### Table of mean nearest-neighbour distance and density for crystals that contain oxygen

For 11 crystals that contain oxygen, the mean nearest-neighbour distance and density were calculated with PET-MAD-S 1.6+D3(BJ), using UPET 0.3.1, and are collected in the table below. Note on the mass column: these values follow from the formulas and are not calculated results.

| crystal | structure | mean atomic mass (u) | mean nearest-neighbour distance (Å) | density (g/cm³) |
|---|---|---|---|---|
| SrCaTi2O6 | I-42m | 32 | 2.0576 | 4.65 |
| Hg6Si2O7 | C2/m | 91 | 1.8411 | 9.17 |
| LuTlO2 | R-3m | 103 | 2.4006 | 10.70 |
| MgZn3Hg2O6 | C2 | 60 | 2.0107 | 7.44 |
| HfSnO4 | P-42_1m | 60 | 2.0610 | 8.17 |
| PbZrO3 | I4/mcm | 69 | 2.2003 | 8.22 |
| Li8HfO6 | R-3 | 22 | 1.9076 | 4.26 |
| CaV2O6 | Fm-3m | 26 | 1.9322 | 3.92 |
| SrTi2PbO6 | I-42m | 49 | 2.1010 | 6.79 |
| HfSi3O8 | P2/m | 33 | 1.8025 | 6.12 |
| Bi2O3 | Fdd2 | 93 | 2.1806 | 9.34 |

Of the crystals in the table, LuTlO2 has the highest density (10.70 g/cm³) and CaV2O6 has the lowest density (3.92 g/cm³). As a tendency, a higher density goes with a higher mean atomic mass. A few crystals may depart from it. The trend does not hold for Li8HfO6 and CaV2O6. Although Li8HfO6 has the higher density, 4.26 g/cm³ compared with 3.92 g/cm³, its mean atomic mass of 22 u is lower than that of CaV2O6, 26 u. With a volume per atom of 11.2 Å³, the atoms of CaV2O6 are spread more widely than those of Li8HfO6 at 8.6 Å³. This is why CaV2O6 is the less dense of the two even though its atoms are heavier.